This page gathers maximum zone-centre phonon frequency without LO shift, mean nearest-neighbour distance and density for 6 crystals that contain manganese. None of these numbers are measured. They come from HISS calculations run in the unnamed code. Unlike the other columns, the mean atomic mass is taken from the formula and not from the calculations.

```
crystal	structure	max. phonon at Γ, no LO shift (cm⁻¹)	mean atomic mass (u)	mean nearest-neighbour distance (Å)	density (g/cm³)
MnO	wurtzite	488.1	35	2.065	4.3
MnN	zinc blende	561.4	34	1.850	5.9
MnAlCu2	Heusler	260.5	52	2.612	6.3
ZrMnIrGe	F-43m	264.8	103	2.674	11.6
TiMnIrGe	F-43m	302.8	92	2.573	11.6
HfMnIrGe	F-43m	258.0	125	2.663	14.2
```

If you compare pairs of crystals, the one with the larger mean nearest-neighbour distance mostly also has the higher mean atomic mass. Not every pair follows this. For MnAlCu2 the mean nearest-neighbour distance is 2.612 Å and the mean atomic mass is 52 u. For TiMnIrGe they are 2.573 Å and 92 u. So the larger mean nearest-neighbour distance here comes with the lower mean atomic mass.